### Table of density and volume per atom: crystals that contain selenium

For this sheet I ran PBEsol calculations in the unnamed plane-wave code on 8 crystals that contain selenium. The table gives the resulting density and volume per atom. Unlike the other columns, the mean atomic mass comes from the formula and not from any calculation.

```
crystal	structure	density (g/cm³)	mean atomic mass (u)	volume per atom (Å³)
PtSe2	2H-MoS2 type	10.26	117.67	19.0
WSe2	P-3m1	9.09	113.93	20.8
WSe2	CdI2 type	9.20	113.93	20.6
SnSe2	2H-MoS2 type	6.61	92.22	23.1
In3HSe	Pm-3m	6.49	84.89	21.7
GeSe2	I-42d	4.75	76.86	26.8
As2Se	I4_1/amd	6.03	76.27	21.0
CaSe	I4mm	3.91	59.52	25.3
```

Crystals with a higher density mostly have a smaller volume per atom. I note an exception in SnSe2 and As2Se: SnSe2 has the higher density (6.61 g/cm³, against 6.03 g/cm³ for As2Se), while its volume per atom of 23.1 Å³ is larger than the 21.0 Å³ of As2Se.

SnSe2 is denser than As2Se although it has the larger volume per atom, because its atoms are heavier on average: 92.22 u against 76.27 u. The volume per atom ranges from 19.0 Å³ for PtSe2 up to 26.8 Å³ for GeSe2.